# Films with (10-10) faces: calculated density of states near the Fermi level and maximum atomic spin moment

Calculated values only: density of states near the Fermi level and maximum atomic spin moment of 7 films with (10-10) faces, obtained with the unnamed code at the HSE06 level. Geometries come from an earlier relaxation with PBEsol.

| crystal | crystal structure | film | DOS within 0.2 eV of the Fermi level (states/eV per atom) | max. spin moment of an atom (μB) |
|---|---|---|---|---|
| InNi3(10-10) | P6_3/mmc | 4.6 Å | 0.36 | 0.93 |
| Cr2Ag3AuO4(10-10) | – | 10 Å, Au at the surface | 0.13 | 2.56 |
| Cr2CuAg3O4(10-10) | – | 10 Å, Cu at the surface | 0.13 | 2.56 |
| CrAg2O2(10-10) | – | 10 Å, Ag at the surface | 0.12 | 2.56 |
| NaCr2Ag3O4(10-10) | – | 10 Å, Na at the surface | 0.12 | 2.57 |
| Ba2TiMnSe6(10-10) | P-3m1 | 18.0 Å | 0.11 | 3.52 |
| Mn3Ga(10-10) | P6_3/mmc | 8.8 Å | 0.39 | 3.95 |

Within this set, the maximum atomic spin moment cannot be read off from the density of states near the Fermi level.